## Calculated band gap and ionisation energy for films that contain oxygen

Here are 9 films that contain oxygen together with their band gap and ionisation energy. These values are calculated, not measured: the method is vdW-DF-cx, and the program is VASP. The atomic positions and cell shapes were taken from a relaxation with PBEsol.

| crystal | crystal structure | film | band gap (eV) | ionisation energy (eV) |
|---|---|---|---|---|
| Cu2O(111) | Pn-3m | 9.8 Å | 0.57 | 4.93 |
| SnO2(001) | rutile | 8.0 Å | 0.59 | 6.55 |
| LaBiO4(001) | – | 10 Å, O at the surface | 0.62 | 5.87 |
| ZrTiO4(001) | P2/c | 10.2 Å | 2.29 | 6.20 |
| SiGeO4(010) | P2_1/c | 4.3 Å | 3.23 | 8.78 |
| TiO2(10-11) | P3_221 | 7.8 Å | 3.41 | 7.96 |
| ZrO2(100) | P4_2/nmc | 7.2 Å | 3.45 | 5.98 |
| HfTiO4(100) | Pmn2_1 | 3.9 Å | 4.27 | 7.65 |
| SiO2(100) | rutile | 4.2 Å | 4.75 | 9.00 |

If we sort by ionisation energy, SiO2(100) comes out on top with 9.00 eV and Cu2O(111) ends up last with 4.93 eV. There is a clear tendency here: where the ionisation energy is higher, the band gap is usually larger too.

A departure from this is found for SnO2(001) and ZrO2(100). Although the ionisation energy of SnO2(001) is higher (6.55 eV versus 5.98 eV), its band gap is smaller (0.59 eV versus 3.45 eV). A useful pair to look at is LaBiO4(001) and ZrO2(100). With an ionisation energy of 5.87 eV and 5.98 eV they are close, yet the band gap is 0.62 eV for LaBiO4(001) and 3.45 eV for ZrO2(100).